In this section I turn to 10 crystals that contain tellurium. Their density, band gap and mean nearest-neighbour distance, as listed below, come from calculations with HSE06 that I carried out in the unnamed plane-wave code.

| crystal | structure | density (g/cm³) | band gap (eV) | mean nearest-neighbour distance (Å) |
|---|---|---|---|---|
| ZnBeTeSe | P1 | 5.121 | 2.577 | 2.370 |
| Ag2GeTeS2 | Imm2 | 5.198 | 0.995 | 2.391 |
| Ga4GeSb2Te | I-42m | 5.380 | 0.778 | 2.545 |
| Cu2GeTe3 | Imm2 | 5.955 | 0.000 | 2.575 |
| CdCu2SiTe4 | I-42m | 5.713 | 1.320 | 2.592 |
| In2GeTe | I-42d | 5.440 | 0.378 | 2.702 |
| GeSn2Te3Se | Cm | 6.063 | 0.000 | 2.837 |
| Hg3PbTe4 | P-43m | 7.108 | 0.405 | 2.899 |
| ZrTe | NiAs type | 7.717 | 0.000 | 2.913 |
| MgCdTe2 | P-6m2 | 5.968 | 0.462 | 3.000 |

I find that band gap and density tend to move in opposite directions: where the band gap is larger, the density is usually lower. I note an exception in Hg3PbTe4 and Cu2GeTe3. Although Hg3PbTe4 has a larger band gap (0.405 eV) than Cu2GeTe3 (0.000 eV), its density of 7.108 g/cm³ is higher than the 5.955 g/cm³ found for Cu2GeTe3.